# Calculated change in volume per atom and distance to the site's neighbours: point defects in crystals that contain germanium

Let me start with what is in the table: 7 point defects in crystals that contain germanium and their change in volume per atom and distance to the site's neighbours, each value from a UPET 0.3.1 calculation with PET-MAD-S 1.6.

```
crystal   crystal structure                                           defect  change in volume (%)  mean distance to neighbours (Å)
Nb3Ge                 Pm-3n                                         12.5% Sb                 1.007                           2.9459
Ti2SiGe              P2_1/m                       Zr-doped, cell of 32 atoms                 1.300                           2.7054
Si3Ge4Sn               Amm2  25% Sb, +2.4% biaxial strain in the (001) plane                 4.714                           2.6646
SiGe2Pb                Pmm2                                            25% P                 0.600                           2.6124
SiGe2Sn                  Pm                                         8.33% As                 0.538                           2.5720
Si5Ge                Cmc2_1                                          16.7% P                −0.833                           2.3411
Ge3Sn                Pmn2_1                                          4.17% B                −3.575                           2.1570
```

On the whole, distance to the site's neighbours and change in volume per atom go up together, in the sense that crystals whose distance to the site's neighbours is larger mostly have a larger change in volume per atom. One exception is Nb3Ge with 12.5% Sb against Si3Ge4Sn with 25% Sb: Nb3Ge with 12.5% Sb has the larger distance to the site's neighbours (2.9459 Å against 2.6646 Å), yet its change in volume per atom is smaller, 1.007 % against 4.714 %. Of all the crystals here, Nb3Ge with 12.5% Sb gives the largest distance to the site's neighbours, 2.9459 Å, and Ge3Sn with 4.17% B the smallest distance to the site's neighbours, 2.1570 Å.